Calculations with r2SCAN in Quantum ESPRESSO 7.5 give the minimum direct gaps of the 11 crystals of space group P6_3/mmc shown in the table. These calculations start from structures relaxed with PBEsol. The mean atomic mass is not a result of the calculations. It follows directly from the chemical formula.

| crystal | mean atomic mass (u) | minimum direct gap (eV) |
|---|---|---|
| Na2Pt | 80.35 | 0.4 |
| Ba3ReH7 | 55.02 | 0.7 |
| LiNbO2 | 32.96 | 1.9 |
| SrLiP | 41.84 | 1.9 |
| CsHgBr3 | 114.64 | 2.0 |
| Cs2Pt | 153.63 | 2.1 |
| YAgO2 | 57.19 | 3.3 |
| CsCdBr3 | 97.01 | 3.4 |
| CsCl | 84.18 | 5.1 |
| RbCl | 60.46 | 5.1 |
| NaCl | 29.22 | 5.4 |

- The minimum direct gap ranges from 0.4 eV for Na2Pt to 5.4 eV for NaCl.
- No clear trend connects the minimum direct gap with the mean atomic mass for these crystals.
- For the 3 entries that contain chlorine, the minimum direct gap averages 5.2 eV. For all other entries it averages 2.0 eV.